**Calculated maximum zone-centre phonon frequency without LO shift, longitudinal speed of sound, Debye temperature and bulk modulus for crystals that contain nickel**

The following maximum zone-centre phonon frequency without LO shift, longitudinal speed of sound, Debye temperature and bulk modulus values were obtained from UPET calculations with PET-OMat-S. The set comprised 11 crystals that contain nickel.

```
crystal      structure  max. phonon at Γ, no LO shift (cm⁻¹)  longitudinal speed of sound (km/s)  elastic Debye temperature (K)  bulk modulus (GPa)
CoNiB2           I-4m2                                741.32                                7.69                         672.47                 274
NiRuSi2         Pmn2_1                                468.93                                6.79                         527.24                 190
FeNiSi4         P4/mmm                                372.37                                6.45                         424.20                 144
CoNi2Si3Ge3      I-4m2                                318.91                                5.43                         331.63                 135
MnNi2Pt           R-3m                                283.50                                4.57                         345.02                 155
MnFe6NiPt2        P4mm                                268.75                                4.67                         340.34                 164
MnFeNi3Cu3       P-4m2                                266.90                                5.27                         399.81                 152
NbNiGe          P6_3mc                                261.41                                5.67                         412.17                 167
MnCoNi3Pt3       P-4m2                                237.79                                4.56                         344.08                 179
CoNiW2            Pmmm                                237.38                                5.02                         356.56                 253
NiAg2             Immm                                185.37                                3.97                         242.34                 114
```

The highest longitudinal speed of sound in the table belonged to CoNiB2, at 7.69 km/s, and the lowest to NiAg2, at 3.97 km/s. A higher longitudinal speed of sound mostly went together with a higher Debye temperature.

Against the tendency, CoNi2Si3Ge3 shows a higher longitudinal speed of sound than MnNi2Pt (5.43 km/s vs. 4.57 km/s), while its Debye temperature is lower (331.63 K vs. 345.02 K). Of the entries, 3 contain platinum. Their mean longitudinal speed of sound was 4.60 km/s, against 5.79 km/s for the others.